The following table covers 12 crystals with the half-Heusler structure. Their minimum optical phonon frequency, density of states near the Fermi level and lattice parameter a are not measured values but results of PBEsol calculations that I carried out with the unnamed code.

```
crystal  min. optical phonon at Γ (cm⁻¹)  DOS within 0.2 eV of the Fermi level (states/eV per atom)  a (Å)
PdPtSi                               181                                                       0.46   5.66
AlCuAu                               160                                                       0.36   5.81
MnNiSb                               186                                                       0.25   5.82
PdWSi                                172                                                       1.67   5.84
PtSiGe                                89                                                       0.42   5.86
PtWSi                                177                                                       1.16   5.88
WMoSi                                190                                                       0.73   5.92
LiGaAu                               144                                                       0.43   6.01
AlGaAu                               159                                                       0.29   6.02
NiSnSb                               126                                                       0.63   6.27
MgZnSn                               156                                                       0.23   6.36
YPtSn                                112                                                       1.08   6.57
```

No clear trend links the densities of states near the Fermi level in the table to the minimum optical phonon frequencies. At 1.67 states/eV per atom, the density of states near the Fermi level of PdWSi is the highest in the set. The lowest density of states near the Fermi level belongs to MgZnSn, with 0.23 states/eV per atom.